**Calculated transverse speed of sound, Poisson's ratio and formation energy of crystals of two elements**

For 6 crystals of two elements, the table gives the transverse speed of sound, Poisson's ratio and formation energy as PBEsol calculations in GPAW yield them.

| crystal | structure | transverse speed of sound (km/s) | Poisson's ratio | formation energy (eV/atom) |
|---|---|---|---|---|
| LaAu | CsCl type | 1.3 | 0.39 | -0.7491 |
| InSb | zinc blende | 1.9 | 0.29 | -0.0872 |
| SiGe11 | Cm | 3.1 | 0.22 | 0.0110 |
| GaF3 | R-3c | 3.2 | 0.11 | -2.6050 |
| CoNi3 | Cu3Au type | 3.5 | 0.29 | 0.0125 |
| SiGe | Cm | 3.8 | 0.22 | 0.0296 |

The table shows a tendency for the formation energy to increase along with the transverse speed of sound. One exception involves GaF3 and InSb. Although GaF3 has the higher transverse speed of sound, with 3.2 km/s against 1.9 km/s, its formation energy of -2.6050 eV/atom is lower than that of InSb, -0.0872 eV/atom. At the top of the range in formation energy stands SiGe with 0.0296 eV/atom. At the bottom stands GaF3 with -2.6050 eV/atom.